# Computed band gap, surface energy, work function and mean nearest-neighbour distance for films that contain zinc

The following table gives band gap, surface energy, work function and mean nearest-neighbour distance for 7 films that contain zinc. The values were obtained with PBEsol, as implemented in the unnamed code.

```
crystal          crystal structure    film  band gap (eV)  surface energy (J/m²)  work function (eV)  mean nearest-neighbour distance (Å)
Mg3Zn2O5(100)                 C2/m  12.9 Å            0.0                    2.7                5.13                                2.007
ZnAl3C3(11-20)                 R3m   5.1 Å            0.0                    1.8                4.24                                1.892
ZnSiSb2(11-20)                 R3m   8.5 Å            0.0                    0.5                4.59                                2.553
ScZnPd(100)                   Cmcm   4.3 Å            0.0                    1.6                4.06                                2.607
ZnMoN2(11-20)             P6_3/mmc   7.2 Å            0.0                    2.7                3.93                                1.921
BaZnGaPt(11-20)                R3m   6.6 Å            0.0                    0.8                2.87                                2.671
ZnAl4Ni(100)                  I422   9.1 Å            0.0                    1.3                4.18                                2.423
```

Crystals with a higher surface energy mostly have a smaller mean nearest-neighbour distance. Mg3Zn2O5(100) does not follow this tendency: its surface energy is higher than that of ZnAl3C3(11-20) (2.7 J/m² compared with 1.8 J/m²), yet its mean nearest-neighbour distance is larger (2.007 Å compared with 1.892 Å). BaZnGaPt(11-20) shows the largest mean nearest-neighbour distance in the table, 2.671 Å, while ZnAl3C3(11-20) shows the smallest, 1.892 Å.